Calculations with PBEsol in the unnamed code gave the elastic constant C44, shear modulus and effective electron mass of the 7 crystals of two elements in this table.

| crystal | structure | C44 (GPa) | shear modulus (GPa) | electron mass (mₑ) |
|---|---|---|---|---|
| Cu2O | Pn-3m | 4.09 | 6 | 1.0 |
| ZrO2 | fluorite | 67.22 | 111 | 0.8 |
| SiO2 | P4_12_12 | 70.58 | 40 | 0.5 |
| In2Te5 | I4/m | 12.08 | 15 | 0.3 |
| GeO2 | rutile | 141.79 | 132 | 0.2 |
| Na3P | ReO3 type | 2.45 | 7 | 0.2 |
| SnC | P6_3mc | 75.54 | 89 | 0.1 |

The elastic constant C44 ranges from 2.45 GPa for Na3P to 141.79 GPa for GeO2. Where the elastic constant C44 is higher, the shear modulus tends to be higher as well. Cu2O and Na3P go against it. Although the elastic constant C44 of Cu2O (4.09 GPa) is higher than that of Na3P (2.45 GPa), its shear modulus (6 GPa) is lower than the 7 GPa of Na3P.